### Computed mean nearest-neighbour distance, density of states near the Fermi level, elastic constant C12 and transverse speed of sound of crystals of two elements

The table lists 9 crystals of two elements with their mean nearest-neighbour distance, density of states near the Fermi level, elastic constant C12 and transverse speed of sound, calculated with PW91 in SIESTA.

```
crystal,mean nearest-neighbour distance (Å),DOS within 0.2 eV of the Fermi level (states/eV per atom),C12 (GPa),transverse speed of sound (km/s)
VH2 (fluorite),1.82,0.48,122.5,4.5
WN (WC type),2.21,0.52,194.1,3.2
LaH2 (fluorite),2.45,0.32,48.2,2.6
AlIr (CsCl type),2.62,0.26,197.0,2.7
TaIr3 (Cu3Au type),2.77,0.38,227.7,3.1
ZnPt3 (Cu3Au type),2.78,0.98,183.8,1.9
LaGa2 (P6/mmm),2.79,0.54,40.9,2.8
ZrCu (CsCl type),2.82,1.39,117.4,2.0
Pt3Pb (Cu3Au type),2.93,0.29,149.9,1.6
```

The mean nearest-neighbour distance and the transverse speed of sound tend to move in opposite directions: a larger mean nearest-neighbour distance usually means a lower transverse speed of sound. The tendency does not hold for TaIr3 and LaH2. Although TaIr3 has the larger mean nearest-neighbour distance, 2.77 Å compared with 2.45 Å, its transverse speed of sound of 3.1 km/s is higher than the 2.6 km/s of LaH2.